### Calculated values of gap between filled and empty levels and distance to the site's neighbours for germanium-doped crystals that contain oxygen

We calculated the gap between filled and empty levels and distance to the site's neighbours of 19 germanium-doped crystals that contain oxygen with PBEsol, using the unnamed plane-wave code, and collect the results in the table below.

<table>
<tr><th>crystal</th><th>crystal structure</th><th>defect</th><th>gap between filled and empty levels (eV)</th><th>mean distance to neighbours (Å)</th></tr>
<tr><td>ZnCdSn2O6</td><td>R3</td><td>Ge-doped, cell of 40 atoms</td><td>1.299</td><td>1.936</td></tr>
<tr><td>InAgO2</td><td>R-3m</td><td>Ge-doped, cell of 28 atoms</td><td>0.000</td><td>1.950</td></tr>
<tr><td>BaSnO3</td><td>cubic perovskite</td><td>Ge-doped, cell of 40 atoms</td><td>0.641</td><td>1.959</td></tr>
<tr><td>ScZnInO4</td><td>R3m</td><td>Ge-doped, cell of 28 atoms</td><td>0.000</td><td>2.007</td></tr>
<tr><td>La3SbO3</td><td>C2/m</td><td>Ge-doped, cell of 28 atoms</td><td>0.000</td><td>3.752</td></tr>
<tr><td>SnO2</td><td>Pa-3</td><td>Ge-doped, cell of 48 atoms</td><td>0.792</td><td>1.954</td></tr>
<tr><td>Pb3O4</td><td>Pbam</td><td>Ge-doped, cell of 28 atoms</td><td>0.914</td><td>2.428</td></tr>
<tr><td>Zn2CuAs2O8</td><td>P-1</td><td>Ge-doped, cell of 26 atoms</td><td>0.000</td><td>1.771</td></tr>
<tr><td>Ba3SnO</td><td>Pm-3m</td><td>Ge-doped, cell of 35 atoms</td><td>0.000</td><td>3.773</td></tr>
<tr><td>SiO2</td><td>P6_322</td><td>Ge-doped, cell of 36 atoms</td><td>5.127</td><td>1.732</td></tr>
<tr><td>BaNi2As2O8</td><td>R-3</td><td>Ge-doped, cell of 52 atoms</td><td>0.063</td><td>1.779</td></tr>
<tr><td>LaBiTeO2</td><td>I4mm</td><td>Ge-doped, cell of 25 atoms</td><td>0.000</td><td>2.390</td></tr>
<tr><td>GaAgO2</td><td>Pna2_1</td><td>Ge-doped, cell of 32 atoms</td><td>0.000</td><td>1.777</td></tr>
<tr><td>NaNO3</td><td>R-3c</td><td>Ge-doped, cell of 30 atoms</td><td>0.000</td><td>1.698</td></tr>
<tr><td>ScTaO4</td><td>P2/c</td><td>Ge-doped, cell of 24 atoms</td><td>0.535</td><td>2.352</td></tr>
<tr><td>HfSnO4</td><td>P-42_1m</td><td>Ge-doped, cell of 24 atoms</td><td>2.062</td><td>1.942</td></tr>
<tr><td>YAl3B4O12</td><td>R32</td><td>Ge-doped, cell of 40 atoms</td><td>0.777</td><td>1.749</td></tr>
<tr><td>PbO2</td><td>Pa-3</td><td>Ge-doped, cell of 48 atoms</td><td>0.000</td><td>1.944</td></tr>
<tr><td>AlAgO2</td><td>Pna2_1</td><td>Ge-doped, cell of 32 atoms</td><td>0.000</td><td>1.769</td></tr>
</table>

The distance to the site's neighbours ranges from 1.698 Å for Ge-doped NaNO3 to 3.773 Å for Ge-doped Ba3SnO. No systematic correlation between the gap between filled and empty levels and the distance to the site's neighbours is apparent in these data.